## Calculated density of states near the Fermi level, density, volume per atom and Fermi velocity of crystals of space group R-3m

This table contains 17 crystals of space group R-3m and their density of states near the Fermi level, density, volume per atom and Fermi velocity, each calculated with AM05 in VASP.

```
crystal  DOS within 0.2 eV of the Fermi level (states/eV per atom)  density (g/cm³)  volume per atom (Å³)  mean Fermi velocity (×10⁵ m/s)
BaCaO2                                                       0.363              3.5                25.150                             1.7
CdHgS2                                                       0.285              7.7                20.249                             4.1
Ag                                                           0.275             10.7                16.694                            12.9
AlAu                                                         0.342             11.3                16.412                            10.3
Hf2AlC                                                       0.285             10.1                16.201                             5.5
AlAg                                                         0.339              6.9                16.144                             9.1
AuPt                                                         0.601             20.6                15.815                             6.3
CoNiS2                                                       0.820              5.2                14.607                             2.1
AlPd                                                         0.274              7.7                14.439                             9.7
NiAu                                                         1.300             15.3                13.879                             2.9
AlCu                                                         0.342              5.7                13.295                             8.8
Ti2AsC                                                       0.771              5.8                13.083                             3.1
NiPt                                                         1.524             16.3                12.916                             3.3
CoPd                                                         1.096             10.8                12.674                             3.5
CoIr                                                         1.380             16.9                12.334                             4.0
PdRuO2                                                       0.721              8.9                11.110                             3.4
TaNbC2                                                       0.333             11.2                11.019                             7.5
```

The density of states near the Fermi level is mostly lower where the Fermi velocity is higher, though not in every case. The tendency does not hold for CoIr and BaCaO2. Although CoIr has the higher Fermi velocity, 4.0 ×10⁵ m/s compared with 1.7 ×10⁵ m/s, its density of states near the Fermi level of 1.380 states/eV per atom is higher than the 0.363 states/eV per atom of BaCaO2. Moving down the group in the series AlCu 0.342 states/eV per atom, AlAg 0.339 states/eV per atom, AlAu 0.342 states/eV per atom, the density of states near the Fermi level changes direction along the way. Of the crystals listed, NiPt has the highest density of states near the Fermi level (1.524 states/eV per atom) and AlPd the lowest density of states near the Fermi level (0.274 states/eV per atom). The mean density of states near the Fermi level is 1.215 states/eV per atom among the 3 crystals that contain nickel and 0.529 states/eV per atom among the others.